### Results on maximum gap near the Fermi level and maximum atomic spin moment for sulfur-doped crystals

The table below lists maximum gap near the Fermi level and maximum atomic spin moment for 8 sulfur-doped crystals, all calculated at the PBE level with SIESTA. Before these calculations, all structures were relaxed with PBEsol.

```
crystal	crystal structure	defect	max. gap near the Fermi level (eV)	max. spin moment of an atom (μB)
CrH12IN4Cl2	C2/m	S-doped, cell of 40 atoms	1.19	2.78
LiF	rock salt	S-doped, cell of 32 atoms	6.27	0.69
KZn2BCl2O3	R32	S-doped, cell of 36 atoms	3.39	0.83
LuYO2F2	R3m	S-doped, cell of 24 atoms	4.55	0.53
NaNO2	Imm2	S-doped, cell of 32 atoms	1.33	0.51
TiSi2Ge3N8	Pm	S-doped, cell of 42 atoms	1.79	0.43
RbF	rock salt	S-doped, cell of 32 atoms	4.06	0.80
NaCrO2	R-3m	S-doped, cell of 28 atoms	1.42	2.80
```

Here, maximum atomic spin moment seems unrelated to maximum gap near the Fermi level.